The following table collects calculated values of the maximum atomic spin moment and gap between filled and empty levels for 8 point defects in crystals that contain silicon. Each value was obtained with revPBE, as implemented in SIESTA 5.4.2. Structural relaxation preceded these calculations and was done with PBE.

```
crystal    crystal structure                                      defect  max. spin moment of an atom (μB)  gap between filled and empty levels (eV)
Si3Ge3N8                 P-6                   C-doped, cell of 42 atoms                              0.73                                     0.784
LuYSi2O7                  C2                                     14.3% N                              0.66                                     0.667
SiGeO4                  Cmmm                  Fe-doped, cell of 24 atoms                              1.64                                     0.413
Y2Si2O7                 C2/m            Y interstitial, cell of 34 atoms                              0.17                                     0.038
SiO2                  P6_322                  As-doped, cell of 36 atoms                              0.84                                     0.000
HfSi2SnO8              I-4m2                Sn vacancy, cell of 47 atoms                              0.36                                     0.000
Si3N4                   P31c                   S-doped, cell of 28 atoms                              0.17                                     0.000
ZrHfSi2O8              I-4m2  Si vacancy (site 1 of 2), cell of 35 atoms                              0.80                                     0.000
```

The maximum atomic spin moment and the gap between filled and empty levels appear to vary independently of each other within this set.